## Lattice parameter a and lattice parameter b computed for crystals of space group Cmm2 that contain lead

GPAW 26.7.0 was used to calculate lattice parameter a and lattice parameter b at the r2SCAN level for 7 crystals of space group Cmm2 that contain lead, and the table reports the values obtained. The calculations leave open whether every crystal here can be made. Several may exist only on paper.

| crystal | a (Å) | b (Å) |
|---|---|---|
| Si3Ge2PbC2 | 6.36 | 7.9093 |
| Si5Sn2Pb | 8.26 | 8.3637 |
| Zr3Ge2PbC2 | 6.88 | 8.5409 |
| Hf3Ge2PbC2 | 6.81 | 8.6273 |
| Mo3Ge2PbC2 | 5.97 | 8.6359 |
| Ta3Ge2PbC2 | 6.40 | 8.7148 |
| Zn3PbSe2S2 | 7.82 | 9.0621 |

The largest value of lattice parameter a is found for Si5Sn2Pb, the smallest for Mo3Ge2PbC2. The two values are 8.26 Å and 5.97 Å. No clear relation between lattice parameter a and lattice parameter b is seen in this table.